For 6 crystals of space group P3m1 that contain tin, the densities of states near the Fermi level given below were calculated with LDA in Elk. Structural relaxation preceded these calculations and used PBEsol. The column of mean atomic mass is fixed by the composition and does not depend on the calculations.

| crystal | DOS within 0.2 eV of the Fermi level (states/eV per atom) | mean atomic mass (u) |
|---|---|---|
| Si2GeSn | 0.1 | 62 |
| GeSn2Pb | 0.2 | 129 |
| GeSn4C3 | 0.3 | 73 |
| Ag2AuSn | 0.3 | 133 |
| Ta2GeSn | 0.5 | 138 |
| GeSnPb2 | 0.6 | 151 |

- At the top of the density of states near the Fermi level scale stands GeSnPb2 with 0.6 states/eV per atom, at the bottom Si2GeSn with 0.1 states/eV per atom.
- Ordered by mean atomic mass, the crystals fall roughly into the same order of density of states near the Fermi level.
- GeSn2Pb is an exception: its mean atomic mass is higher than that of GeSn4C3 (129 u against 73 u), yet its density of states near the Fermi level is lower (0.2 states/eV per atom against 0.3 states/eV per atom).